Computed maximum atomic spin moments in a set of crystals of space group C2/m that contain oxygen

This table holds calculated maximum atomic spin moments for 13 crystals of space group C2/m that contain oxygen. The method was r2SCAN, and the program VASP. Before these calculations, the structures were relaxed with PBE+U, which is not the method used here. Unlike the other columns, the mean atomic mass was not calculated but derived from the formula.

```
crystal,max. spin moment of an atom (μB),mean atomic mass (u)
KCoMo2O8,3.10,34.83
MnMoPb2O6,4.47,66.13
Na2Ni2TeO6,1.66,35.18
LiV3CoO8,2.62,26.67
Sr2Cr3O8,2.26,35.32
VMnCoO4,4.54,32.69
Sr6MnRu2O12,3.58,46.42
Na2Cr3FeO8,4.00,27.56
LuCr3Fe4O12,4.03,37.32
RbNa7Co2O6,2.51,28.77
Cr3AgO6,2.70,35.99
Li3FeNi2O6,4.02,24.17
V3Zn2FeO8,4.04,33.39
```

Of all entries, VMnCoO4 has the largest maximum atomic spin moment (4.54 μB) and Na2Ni2TeO6 the smallest (1.66 μB). No clear connection between the maximum atomic spin moment and the mean atomic mass is apparent in these data. The mean maximum atomic spin moment is 4.20 μB among the 3 crystals that contain manganese and 3.09 μB among the remainder.